In this table you will find 9 crystals of space group Cm. I computed their mean nearest-neighbour distance, Poisson's ratio, Young's modulus and longitudinal speed of sound with PET-MAD-S 1.6, running UPET.

<table>
<tr><th>crystal</th><th>mean nearest-neighbour distance (Å)</th><th>Poisson's ratio</th><th>Young's modulus (GPa)</th><th>longitudinal speed of sound (km/s)</th></tr>
<tr><td>AlIn4Sb3As2</td><td>2.6328</td><td>0.30</td><td>60.06</td><td>3.86</td></tr>
<tr><td>TiWCN</td><td>2.1194</td><td>0.29</td><td>330.02</td><td>6.37</td></tr>
<tr><td>Ir3Te2Se4</td><td>2.5185</td><td>0.28</td><td>127.32</td><td>4.02</td></tr>
<tr><td>ZnAl3Ga4</td><td>2.4990</td><td>0.27</td><td>92.63</td><td>4.98</td></tr>
<tr><td>WMo2N3</td><td>2.1674</td><td>0.27</td><td>431.56</td><td>6.82</td></tr>
<tr><td>AlGa2SbN2</td><td>2.0747</td><td>0.27</td><td>149.04</td><td>5.70</td></tr>
<tr><td>Si11Pb</td><td>2.3759</td><td>0.24</td><td>120.13</td><td>6.56</td></tr>
<tr><td>Hf3NbC2N2</td><td>2.2483</td><td>0.22</td><td>373.61</td><td>5.99</td></tr>
<tr><td>Ta3VB4</td><td>2.1060</td><td>0.18</td><td>481.96</td><td>6.52</td></tr>
</table>

As a rough rule, the higher the Young's modulus, the higher the longitudinal speed of sound, with some exceptions. Compare Hf3NbC2N2 and Si11Pb. The Young's modulus is 373.61 GPa for Hf3NbC2N2 and 120.13 GPa for Si11Pb, the longitudinal speed of sound 5.99 km/s and 6.56 km/s. Here the crystal with the higher Young's modulus has the lower longitudinal speed of sound, contrary to the trend.